Screening point defects in crystals that contain germanium by defect formation energy and maximum shift of a host atom

For each of 8 point defects in crystals that contain germanium, we calculated the defect formation energy and maximum shift of a host atom with SevenNet-0, using SevenNet.

```
crystal    crystal structure                                              defect  defect formation energy (eV)  max. shift of a host atom (Å)
Si7Ge3                  Imm2   Si-on-Ge antisite (site 1 of 2), cell of 30 atoms                          0.01                           0.05
Si15Ge                  Amm2                   He interstitial, cell of 33 atoms                          0.34                           0.09
GeSn                    R-3m                 Sn-on-Ge antisite, cell of 28 atoms                          0.13                           0.14
Mg8SiGe3               Pm-3m                        Mg vacancy, cell of 23 atoms                          1.29                           0.15
Si2Ge2SnC               P3m1  Sn-on-Ge antisite (next to 4 Si), cell of 24 atoms                          0.66                           0.17
Si7Ge5                    Cm          Ge vacancy (site 2 of 5), cell of 23 atoms                          2.08                           0.32
Si4GeSn3                  Cm          Si vacancy (site 2 of 3), cell of 31 atoms                          0.96                           0.37
Ge9Sn                    R3m          Ge vacancy (site 7 of 9), cell of 29 atoms                          1.14                           0.41
```

In this set, a larger maximum shift of a host atom generally comes with a higher defect formation energy, although the relation is not strict. The Si vacancy in Si4GeSn3 goes against the trend when set beside the Mg vacancy in Mg8SiGe3. Its maximum shift of a host atom is larger, 0.37 Å against 0.15 Å, while its defect formation energy is lower, 0.96 eV against 1.29 eV. The Si-on-Ge antisite in Si7Ge3 and the Ge vacancy in Si7Ge5 mark the lower and upper limits of the defect formation energy, with 0.01 eV and 2.08 eV respectively.

The defect energies are given for neutral defects, with atoms exchanged with the pure elements.